Films with (110) faces: electron affinity, band gap and ionisation energy

With rSCAN in GPAW, the electron affinity, band gap and ionisation energy were calculated for 10 films with (110) faces. The table collects the results. These calculations start from structures that had already been relaxed with PBEsol.

```
crystal,crystal structure,film,electron affinity (eV),band gap (eV),ionisation energy (eV)
LiH(110),rock salt,9.8 Å,1.085,3.401,4.486
Ge(110),diamond,"10.0 Å, H-capped",3.596,0.978,4.574
SiGe(110),zinc blende,"5.9 Å, H-capped",3.129,1.769,4.898
Na2Te(110),antifluorite,10.2 Å,2.374,2.555,4.929
ZnSnAs2(110),I-42d,8.3 Å,4.505,0.636,5.142
GaCuSe2(110),I-42d,5.9 Å,4.781,0.771,5.551
GaP(110),zinc blende,17.3 Å,4.306,1.331,5.637
AlP(110),zinc blende,11.6 Å,4.509,1.558,6.067
GeS2(110),I-42d,9.8 Å,4.699,2.263,6.962
LiCl(110),rock salt,16.1 Å,1.213,5.844,7.057
```

Of all entries, LiCl(110) has the largest band gap (5.844 eV) and ZnSnAs2(110) the smallest (0.636 eV). On the whole, band gap and electron affinity move in opposite directions: where the band gap is larger, the electron affinity tends to be smaller. One exception is GeS2(110): its band gap is larger than that of Ge(110) (2.263 eV against 0.978 eV), yet its electron affinity is larger, at 4.699 eV against 3.596 eV.